We calculate the mean nearest-neighbour distance, density and band gap of 8 crystals that contain bismuth with MS2, using GPAW 26.7.0, and collect the values in the table below. We take the mean atomic mass from the formula, not from the calculations.

| crystal | mean nearest-neighbour distance (Å) | density (g/cm³) | band gap (eV) | mean atomic mass (u) |
|---|---|---|---|---|
| CsK2Bi (Heusler) | 3.812 | 4.09 | 0.700 | 105.02 |
| YBi (CsCl type) | 3.334 | 8.67 | 0.000 | 148.94 |
| Ag2AuBi2 (Cmce) | 2.875 | 12.23 | 0.000 | 166.13 |
| LiBiO2 (I4_1/amd) | 2.351 | 7.79 | 0.280 | 61.98 |
| Li2ScBiS4 (C2/m) | 2.632 | 4.20 | 1.841 | 49.51 |
| NaBeBi (P6_3/mmc) | 2.767 | 5.47 | 0.973 | 80.33 |
| InBi (zinc blende) | 2.900 | 7.16 | 0.000 | 161.90 |
| Li3Bi (P6_3/mmc) | 2.743 | 4.61 | 0.382 | 57.45 |

Ranking the crystals by mean nearest-neighbour distance and by mean atomic mass gives broadly similar orders, with a larger mean nearest-neighbour distance usually meaning a higher mean atomic mass. The tendency does not hold between CsK2Bi and Ag2AuBi2: the mean nearest-neighbour distance is 3.812 Å for CsK2Bi and 2.875 Å for Ag2AuBi2, but the mean atomic mass is 105.02 u for CsK2Bi and 166.13 u for Ag2AuBi2, so CsK2Bi has the lower mean atomic mass. The mean nearest-neighbour distance ranges from 2.351 Å for LiBiO2 to 3.812 Å for CsK2Bi.